Computed density and mean nearest-neighbour distance for crystals that contain zirconium

The table lists the density and mean nearest-neighbour distance of 11 crystals that contain zirconium, calculated with PBEsol in GPAW. The mean atomic mass needed no calculation beyond the formula.

| crystal | structure | density (g/cm³) | mean atomic mass (u) | mean nearest-neighbour distance (Å) |
|---|---|---|---|---|
| Zr2HfTiN4 | P-6m2 | 8.707 | 58.1 | 2.22 |
| ZrTi3N4 | Pm-3m | 6.015 | 36.4 | 2.16 |
| Zr3Cu4Pb2 | P-62m | 9.749 | 104.7 | 2.58 |
| ZrMoN2 | P6_3/mmc | 8.333 | 53.8 | 2.18 |
| ZrNi4Pd | F-43m | 9.556 | 72.1 | 2.50 |
| Zr2AuBiO6 | P4/mmm | 8.425 | 68.4 | 2.19 |
| ZrAlNi | P-62m | 6.288 | 59.0 | 2.56 |
| ZrHf2TiO8 | Amm2 | 8.097 | 52.0 | 2.01 |
| Zr2HfSiO8 | C2/m | 6.311 | 43.1 | 1.92 |
| ZrHfTi2Si4Ge4 | C222 | 6.744 | 64.0 | 2.62 |
| ZrWMo2N4 | P2/m | 10.550 | 65.4 | 2.17 |

At the top of the range in density stood ZrWMo2N4 with 10.550 g/cm³, and at the bottom ZrTi3N4 with 6.015 g/cm³. As a tendency, crystals with a higher mean atomic mass also showed a higher density. One exception was ZrAlNi: its mean atomic mass was higher than that of ZrHf2TiO8 (59.0 u against 52.0 u), yet its density was lower (6.288 g/cm³ against 8.097 g/cm³). The atoms of ZrAlNi were heavier, yet it was less dense than ZrHf2TiO8. The reason was the volume per atom, 15.57 Å³ for ZrAlNi and 10.66 Å³ for ZrHf2TiO8. Zr2HfTiN4 and ZrAlNi had nearly the same mean atomic mass, 58.1 u and 59.0 u, but clearly different density: 8.707 g/cm³ against 6.288 g/cm³.